**Calculated mean nearest-neighbour distance and density of crystals of space group R-3m that contain antimony**

The table below lists the mean nearest-neighbour distance and density of 8 crystals of space group R-3m that contain antimony, all calculated with WC in SIESTA 5.4.2.

```
crystal,mean nearest-neighbour distance (Å),density (g/cm³)
LiSbSe2,2.81,5.2
HgSbSe2,2.93,7.9
NaSbSe2,2.93,4.9
MgGa2Sb2,2.69,5.1
GeSb2Te4,3.01,6.6
Sb,2.95,6.6
CuSbTe2,2.85,7.3
Na4HgSb2,2.96,3.8
```

The mean nearest-neighbour distance is largest for GeSb2Te4, at 3.01 Å, and smallest for MgGa2Sb2, at 2.69 Å. Knowing the density of a crystal here tells you little about its mean nearest-neighbour distance, since the two show no clear connection.